Each of the 9 point defects in crystals that contain niobium in the table has been treated with PBE+D3(BJ) in GPAW 26.7.0, and the maximum shift of a host atom, outward shift of the neighbours and defect formation energy given there are the results of these calculations.

| crystal | crystal structure | defect | max. shift of a host atom (Å) | mean outward shift of neighbours (Å) | defect formation energy (eV) |
|---|---|---|---|---|---|
| NbMoS4 | P-6m2 | Nb-on-Mo antisite, cell of 24 atoms | 0.03 | 0.03 | −0.6 |
| Ta3NbSe8 | P-6m2 | Nb-on-Ta antisite (site 1 of 2), cell of 36 atoms | 0.01 | 0.01 | −0.1 |
| NbWSeS3 | P3m1 | S vacancy (site 3 of 3), +2% biaxial strain in the (0001) plane, cell of 23 atoms | 0.05 | −0.02 | 4.1 |
| NbVSe4 | P-6m2 | Nb vacancy, cell of 23 atoms | 0.07 | −0.02 | 4.4 |
| NbW3S8 | P-6m2 | S vacancy (site 3 of 4), cell of 35 atoms | 0.03 | −0.02 | 3.6 |
| NbW3Se3S5 | Cm | S-on-Se antisite (next to 3 W), cell of 24 atoms | 0.04 | −0.03 | −0.5 |
| TaNbTe2S2 | P-6m2 | Nb vacancy, cell of 23 atoms | 0.09 | −0.04 | 2.0 |
| NbS2Cl2 | C2/m | S-on-Cl antisite, cell of 30 atoms | 0.15 | −0.07 | 1.6 |
| TaNbTe4 | P-6m2 | Te vacancy (next to 3 Ta), cell of 23 atoms | 0.27 | −0.22 | 2.8 |

The table shows a general tendency for the outward shift of the neighbours to decrease with increasing maximum shift of a host atom, even if individual crystals depart from it. The tendency is not without exceptions. Thus the Nb vacancy in NbVSe4 has a larger maximum shift of a host atom than the S-on-Se antisite in NbW3Se3S5 (0.07 Å against 0.04 Å), yet its outward shift of the neighbours is larger: −0.02 Å compared with −0.03 Å. A mean maximum shift of a host atom of 0.04 Å holds for the 4 crystals that contain selenium, and one of 0.11 Å for all other entries.

All defects considered here are neutral. Their energies are given for atoms exchanged with the pure elements.